Calculations with HSE06 in the unnamed plane-wave code supplied the maximum atomic spin moments for the 19 crystals that contain oxygen listed here. Relaxation of the crystal structures preceded these calculations and was carried out with PBE. No calculation was needed for the mean atomic mass, which is fixed by the composition of each crystal.

| crystal | structure | mean atomic mass (u) | max. spin moment of an atom (μB) |
|---|---|---|---|
| LaGdV2O6 | P4/mmm | 49.4 | 7.014 |
| V2MnFeO7 | C2 | 29.5 | 4.073 |
| ScMnO3 | R-3c | 29.6 | 3.519 |
| TiCo2WO8 | Amm2 | 39.8 | 2.956 |
| HfCo2WO8 | Amm2 | 50.7 | 2.928 |
| SrCo3O4 | Pm-3m | 41.1 | 2.732 |
| TiCoO3 | R-3 | 31.0 | 2.600 |
| TaMoO4 | Cmmm | 56.8 | 1.664 |
| Ba3NaRu2O9 | P6_3/mmc | 52.1 | 1.272 |
| Ta3MoO8 | Cm | 63.9 | 1.258 |
| MoO2 | P4_2/mnm | 42.6 | 1.201 |
| Sr2HfRuO6 | I4/m | 55.1 | 1.191 |
| Ba2Ca2TiRuO8 | Amm2 | 45.1 | 1.138 |
| TiV3O8 | Cmmm | 27.4 | 0.837 |
| TiVO4 | P2_1/c | 27.1 | 0.811 |
| Cu2P2O7 | C2/m | 27.4 | 0.794 |
| NaVH3O | P-1 | 15.5 | 0.752 |
| TiTaO4 | P2_1/c | 48.8 | 0.676 |
| RuBiO3 | R3m | 71.6 | 0.626 |

No consistent connection between mean atomic mass and maximum atomic spin moment can be read from these values. A close match in mean atomic mass does not guarantee a close match in maximum atomic spin moment. LaGdV2O6 and TiTaO4 lie at 49.4 u and 48.8 u in the one, yet at 7.014 μB and 0.676 μB in the other. Of all the entries, LaGdV2O6 shows the largest maximum atomic spin moment and RuBiO3 the smallest: 7.014 μB against 0.626 μB.